We run r2SCAN calculations in VASP 6.6.1 on 11 films with (11-20) faces that contain sulfur and collect their ionisation energy and mean nearest-neighbour distance in the table below.

\begin{tabular}{lrrrr}
\hline
crystal & crystal structure & film & ionisation energy (eV) & mean nearest-neighbour distance (Å) \\
\hline
KInS2(11-20) & R-3m & 5.8 Å & 4.76 & 2.663 \\
SnPb4Se3S2(11-20) & R-3m & 4.2 Å & 4.74 & 2.733 \\
Cd2TeS(11-20) & R3m & 4.4 Å & 5.92 & 2.549 \\
Mg3Se2S(11-20) & P3m1 & 6.2 Å & 6.14 & 2.448 \\
MgHg2S3(11-20) & P3m1 & 6.2 Å & 5.97 & 2.449 \\
Zn3SeS2(11-20) & P3m1 & 7.7 Å & 6.20 & 2.297 \\
Sn2Pb3Se4S(11-20) & R3m & 6.4 Å & 4.51 & 2.690 \\
MgCdS2(11-20) & R-3m & 7.6 Å & 5.42 & 2.483 \\
Pb2SeS(11-20) & R-3m & 8.6 Å & 4.76 & 2.770 \\
Cd5Te4S(11-20) & R3m & 9.0 Å & 5.66 & 2.705 \\
BaNa2S2(11-20) & P-3m1 & 11.4 Å & 4.51 & 2.827 \\
\hline
\end{tabular}

When the mean nearest-neighbour distance goes up, the ionisation energy mostly goes down. Pb2SeS(11-20) breaks this: its mean nearest-neighbour distance is 2.770 Å against 2.690 Å for Sn2Pb3Se4S(11-20), so it has the larger mean nearest-neighbour distance, yet its ionisation energy of 4.76 eV is higher than the 4.51 eV of Sn2Pb3Se4S(11-20). Averaging the ionisation energy over the 3 crystals that contain lead gives 4.67 eV. Over the remaining crystals it gives 5.57 eV.